### Defect formation energy and gap between filled and empty levels of point defects in crystals that contain oxygen

Here we turn to 15 point defects in crystals that contain oxygen, whose defect formation energy and gap between filled and empty levels were calculated with PBEsol. All calculations were made in VASP 6.6.1, and the table below sets out the results.

| crystal | crystal structure | defect | defect formation energy (eV) | gap between filled and empty levels (eV) |
|---|---|---|---|---|
| HfSiO4 | F-43m | Si vacancy, cell of 23 atoms | 17.3 | 0.3 |
| Sr3P2O8 | R-3m | P vacancy, cell of 51 atoms | 13.0 | 0.8 |
| GaCuO2 | P6_3/mmc | Ga vacancy, cell of 31 atoms | 7.0 | 0.0 |
| SiO2 | P3_221 | Cu interstitial, cell of 28 atoms | 4.5 | 0.1 |
| Zn3AlInO6 | R3m | O vacancy (site 6 of 6), cell of 32 atoms | 4.2 | 1.0 |
| Y2Si2O7 | C2/m | Y interstitial, cell of 34 atoms | 3.8 | 0.0 |
| Li7NbO6 | R3 | Li vacancy (site 2 of 3), cell of 27 atoms | 3.8 | 0.0 |
| SnSiO4 | Cmmm | Sn-on-Si antisite, +0.8% biaxial strain in the (001) plane, cell of 24 atoms | 3.2 | 2.1 |
| Mg3ZnO4 | R-3m | Zn-on-Mg antisite (site 2 of 2), cell of 32 atoms | 2.8 | 3.1 |
| TiSiN2O | Cc | Si-on-Ti antisite, cell of 40 atoms | 0.5 | 2.5 |
| TiSnPb2O6 | R3m | Sn-on-Pb antisite (site 1 of 2), cell of 30 atoms | 0.3 | 2.1 |
| ZrHfO4 | P2_1 | Hf-on-Zr antisite, cell of 24 atoms | -0.3 | 4.0 |
| MgZn2CdO4 | Pm | Li interstitial, cell of 33 atoms | -0.5 | 0.0 |
| SrBi2O6 | P-31m | Bi interstitial, cell of 28 atoms | -0.6 | 0.0 |
| MgZn2O3 | P3m1 | Mg-on-Zn antisite (site 3 of 4), cell of 36 atoms | -2.5 | 1.4 |

In this set of crystals, knowing the gap between filled and empty levels tells us little about the defect formation energy. The two show no clear connection. All defects considered here are neutral. Their energies refer to exchange of atoms with the pure elements.